The following values of maximum gap near the Fermi level and maximum atomic spin moment for 13 point defects in crystals that contain sulfur are calculated, not measured. The calculations used PBE as implemented in GPAW 26.7.0.

\begin{tabular}{lrrrr}
\hline
crystal & crystal structure & defect & max. gap near the Fermi level (eV) & max. spin moment of an atom (μB) \\
\hline
Mg8SeS7 & P3m1 & Mg vacancy (site 4 of 8), cell of 47 atoms & 2.7 & 0.237 \\
ZnS & Cmc2\_1 & 6.25\% As, −1\% biaxial strain in the (10-10) plane & 1.6 & 0.173 \\
NaBiS2 & R-3m & S-on-Bi antisite, cell of 28 atoms & 0.8 & 0.238 \\
KYS2 & R-3m & 12.5\% As & 1.5 & 0.226 \\
SnBiSbS4 & – & As-doped, sheet, cell of 28 atoms & 0.5 & 0.084 \\
GeSnS2 & – & 25\% Al, sheet & 0.4 & 0.162 \\
SrS & rock salt & H interstitial, cell of 33 atoms & 1.3 & 0.146 \\
NaCrSeS & R3m & Na vacancy, cell of 27 atoms & 0.9 & 2.750 \\
HfTiS4 & Pc & S vacancy (site 3 of 4), cell of 23 atoms & 0.6 & 0.502 \\
K2S & antifluorite & As-doped, cell of 24 atoms & 1.4 & 0.264 \\
MoS2 & – & Mo-on-S antisite, sheet, cell of 36 atoms & 0.7 & 1.680 \\
MgZnSeS & Pmm2 & As-doped, cell of 32 atoms & 1.1 & 0.244 \\
MnCr2S4 & spinel & Mn vacancy, cell of 27 atoms & 0.3 & 3.986 \\
\hline
\end{tabular}

The maximum atomic spin moment shows no obvious dependence on the maximum gap near the Fermi level across the table. Averaged over the 3 crystals that contain selenium, the maximum gap near the Fermi level is 1.6 eV, compared with 0.9 eV for the others. The Mg vacancy in Mg8SeS7 has the largest maximum gap near the Fermi level in the table, at 2.7 eV, while the Mn vacancy in MnCr2S4 has the smallest, at 0.3 eV.